Density of states at the Fermi level and bulk modulus in crystals that contain gallium

Below are 6 crystals that contain gallium. For each, the density of states at the Fermi level and bulk modulus are given. The values come from PBEsol calculations in the unnamed plane-wave code.

```
crystal    structure  DOS at the Fermi level (states/eV per atom)  bulk modulus (GPa)
GaInSbAs         R3m                                         0.10               53.51
ZnGa2Ni        P-3m1                                         0.50               77.79
AlGa3P2N2       P3m1                                         0.11              110.94
Ga2PN           P3m1                                         0.11              111.77
GaB3As4         P3m1                                         0.12              112.06
NbMnGaCo       F-43m                                         0.10              225.84
```

The bulk modulus does not predict the density of states at the Fermi level here. No clear tendency is visible.